The table below lists the volume per atom, density and band gap of 7 crystals of two elements, calculated with B3LYP in VASP 6.6.1.

```
crystal            volume per atom (Å³)  density (g/cm³)  band gap (eV)
PbTe (CsCl type)                  34.08             8.16            0.0
CuI (zinc blende)                 30.22             5.23            2.8
InP (zinc blende)                 26.81             4.51            1.5
PtSe (WC type)                    19.85            11.46            0.0
Ta2N (CdI2 type)                  13.62            15.28            0.0
SiO (CsCl type)                   11.59             3.16            1.7
BN (Fmm2)                          9.48             2.17            6.2
```

In general, a larger band gap is accompanied by a lower density. An exception is CuI: its band gap (2.8 eV) is larger than that of InP (1.5 eV), yet its density (5.23 g/cm³) is higher than that of InP (4.51 g/cm³).